The table below lists the density of states near the Fermi level and work function of 13 films with (110) faces that contain germanium, all calculated with LDA in SIESTA 5.4.2. All crystal structures come from an earlier relaxation with PBEsol.

```json
[
  {"crystal": "NiPtSiGe(110)", "crystal structure": "P4mm", "film": "4.7 Å", "DOS within 0.2 eV of the Fermi level (states/eV per atom)": 0.28, "work function (eV)": 4.9},
  {"crystal": "Li2ZnGe(110)", "crystal structure": "F-43m", "film": "6.5 Å", "DOS within 0.2 eV of the Fermi level (states/eV per atom)": 0.34, "work function (eV)": 3.8},
  {"crystal": "Ni2SiGe(110)", "crystal structure": "Pmm2", "film": "6.8 Å", "DOS within 0.2 eV of the Fermi level (states/eV per atom)": 0.37, "work function (eV)": 4.8},
  {"crystal": "NiGe(110)", "crystal structure": "Pnma", "film": "8.7 Å", "DOS within 0.2 eV of the Fermi level (states/eV per atom)": 0.42, "work function (eV)": 4.6},
  {"crystal": "PtIrSiGe(110)", "crystal structure": "Pmc2_1", "film": "9.3 Å", "DOS within 0.2 eV of the Fermi level (states/eV per atom)": 0.45, "work function (eV)": 4.8},
  {"crystal": "Li2AgGe(110)", "crystal structure": "Heusler", "film": "4.4 Å", "DOS within 0.2 eV of the Fermi level (states/eV per atom)": 0.46, "work function (eV)": 3.1},
  {"crystal": "HfTiSi2Ge2(110)", "crystal structure": "F222", "film": "6.5 Å", "DOS within 0.2 eV of the Fermi level (states/eV per atom)": 0.48, "work function (eV)": 4.7},
  {"crystal": "ScGe(110)", "crystal structure": "Cmcm", "film": "11.1 Å", "DOS within 0.2 eV of the Fermi level (states/eV per atom)": 0.56, "work function (eV)": 2.3},
  {"crystal": "TiWSi2Ge2(110)", "crystal structure": "F222", "film": "8.2 Å", "DOS within 0.2 eV of the Fermi level (states/eV per atom)": 0.58, "work function (eV)": 4.3},
  {"crystal": "WSiGe(110)", "crystal structure": "I4mm", "film": "11.5 Å", "DOS within 0.2 eV of the Fermi level (states/eV per atom)": 0.60, "work function (eV)": 4.5},
  {"crystal": "NbWGe4(110)", "crystal structure": "C2/m", "film": "6.2 Å", "DOS within 0.2 eV of the Fermi level (states/eV per atom)": 0.63, "work function (eV)": 4.8},
  {"crystal": "FeCo2Ge(110)", "crystal structure": "Heusler", "film": "8.0 Å", "DOS within 0.2 eV of the Fermi level (states/eV per atom)": 0.68, "work function (eV)": 4.9},
  {"crystal": "ScVGe4(110)", "crystal structure": "F222", "film": "8.7 Å", "DOS within 0.2 eV of the Fermi level (states/eV per atom)": 0.70, "work function (eV)": 4.1}
]
```

For these crystals, the density of states near the Fermi level does not follow the work function in any obvious way. Looking at the density of states near the Fermi level, the two ends are ScVGe4(110) (0.70 states/eV per atom) and NiPtSiGe(110) (0.28 states/eV per atom).